Calculated maximum gap near the Fermi level and defect formation energy of point defects in crystals that contain iodine

Using Quantum ESPRESSO at the PBE level, we calculated the maximum gap near the Fermi level and defect formation energy of 10 point defects in crystals that contain iodine. The results are tabulated below.

```json
[
  {"crystal": "Na3ICl2", "crystal structure": "P-3m1", "defect": "H interstitial, +2.4% biaxial strain in the (0001) plane, cell of 25 atoms", "max. gap near the Fermi level (eV)": 1.31, "defect formation energy (eV)": 2.26},
  {"crystal": "KTlI2", "crystal structure": "P4/mmm", "defect": "K-on-Tl antisite, cell of 32 atoms", "max. gap near the Fermi level (eV)": 2.64, "defect formation energy (eV)": -1.62},
  {"crystal": "Cs2HgPdI6", "crystal structure": "I4/mmm", "defect": "Hg-on-Pd antisite, cell of 40 atoms", "max. gap near the Fermi level (eV)": 0.37, "defect formation energy (eV)": 0.28},
  {"crystal": "Ag3IBr2", "crystal structure": "P-3m1", "defect": "Ag interstitial, cell of 25 atoms", "max. gap near the Fermi level (eV)": 0.47, "defect formation energy (eV)": 1.49},
  {"crystal": "TlI", "crystal structure": "rock salt", "defect": "I vacancy, cell of 31 atoms", "max. gap near the Fermi level (eV)": 1.71, "defect formation energy (eV)": 2.72},
  {"crystal": "SrI2", "crystal structure": "fluorite", "defect": "Sr vacancy, cell of 23 atoms", "max. gap near the Fermi level (eV)": 3.13, "defect formation energy (eV)": 6.36},
  {"crystal": "CsI", "crystal structure": "CsCl type", "defect": "I vacancy, cell of 31 atoms", "max. gap near the Fermi level (eV)": 3.15, "defect formation energy (eV)": 0.35},
  {"crystal": "CdHgAsI", "crystal structure": "R3m", "defect": "I vacancy, cell of 27 atoms", "max. gap near the Fermi level (eV)": 0.27, "defect formation energy (eV)": 2.00},
  {"crystal": "Y3C2I", "crystal structure": "P-3m1", "defect": "C vacancy, cell of 23 atoms", "max. gap near the Fermi level (eV)": 0.24, "defect formation energy (eV)": 1.19},
  {"crystal": "Cs4I3Br", "crystal structure": "Im-3m", "defect": "O interstitial, cell of 33 atoms", "max. gap near the Fermi level (eV)": 2.67, "defect formation energy (eV)": 0.40}
]
```

Of the crystals listed, the I vacancy in CsI has the largest maximum gap near the Fermi level (3.15 eV) and the C vacancy in Y3C2I the smallest (0.24 eV). The maximum gap near the Fermi level does not appear to follow the defect formation energy in any consistent way here.

The energies below are for neutral defects, taking the pure elements as the source and sink of the exchanged atoms.